### Log entry: density, band gap and volume per atom of crystals that contain sodium

Table of density, band gap and volume per atom for 10 crystals that contain sodium. The calculations were done in VASP 6.6.1 with PBE+D3(BJ).

```
crystal              density (g/cm³)  band gap (eV)  volume per atom (Å³)
NaSe4 (Pmmm)                    4.64            0.0                  24.2
NaI4 (P4/mmm)                   4.40            0.0                  40.1
NaI4 (C2/m)                     4.36            0.0                  40.5
Na3TeH (Pm-3m)                  3.28            2.9                  20.0
NaF (rock salt)                 2.83            6.3                  12.3
NaCl (CsCl type)                2.39            4.2                  20.3
Na2S (antifluorite)             1.94            2.6                  22.3
Na2F (CdI2 type)                1.90            0.0                  18.9
NaH (CsCl type)                 1.64            1.5                  12.2
NaH (rock salt)                 1.52            3.9                  13.1
```

There is a general tendency for a larger volume per atom to come with a higher density. Not every pair follows it. For NaI4 (C2/m) the volume per atom is 40.5 Å³ and for NaSe4 it is 24.2 Å³, but the density of NaI4 (C2/m) (4.36 g/cm³) is lower than that of NaSe4 (4.64 g/cm³).

Likewise for Na2S and Na3TeH: with 22.3 Å³ against 20.0 Å³, Na2S has the larger volume per atom, yet Na2S is the one whose density is lower (1.94 g/cm³ vs. 3.28 g/cm³). Density is the mean atomic mass divided by the volume per atom. With mass in u and volume in Å³, multiplying by 1.6605 gives g/cm³. On average, the volume per atom is 15.1 Å³ for the 3 crystals that contain hydrogen and 25.5 Å³ for the others.